# Density of states near the Fermi level and work function for a set of films with (11-20) faces

Table 1 lists the density of states near the Fermi level and work function of 8 films with (11-20) faces, calculated at the MS2 level with GPAW 26.7.0. For the geometries, we relied on an earlier relaxation with PBEsol.

```
crystal,crystal structure,film,DOS within 0.2 eV of the Fermi level (states/eV per atom),work function (eV)
MoP(11-20),WC type,9.6 Å,0.84,4.579
In2AsP(11-20),R-3m,9.8 Å,0.51,4.581
Si3C(11-20),R3m,9.9 Å,0.22,4.828
Ni2AsP(11-20),P-6m2,7.0 Å,0.40,5.100
ScB2(11-20),P6/mmm,7.8 Å,0.35,3.738
MnBi(11-20),NiAs type,8.4 Å,0.45,4.196
Al4CoRu(11-20),R-3m,4.0 Å,0.53,4.250
Ti2SnO3(11-20),–,"8 Å, Sn at the surface",0.47,3.847
```

The density of states near the Fermi level and the work function do not appear to be related in any systematic way here. Among the crystals listed, the highest density of states near the Fermi level is found for MoP(11-20), at 0.84 states/eV per atom, while Si3C(11-20) has the lowest, at 0.22 states/eV per atom.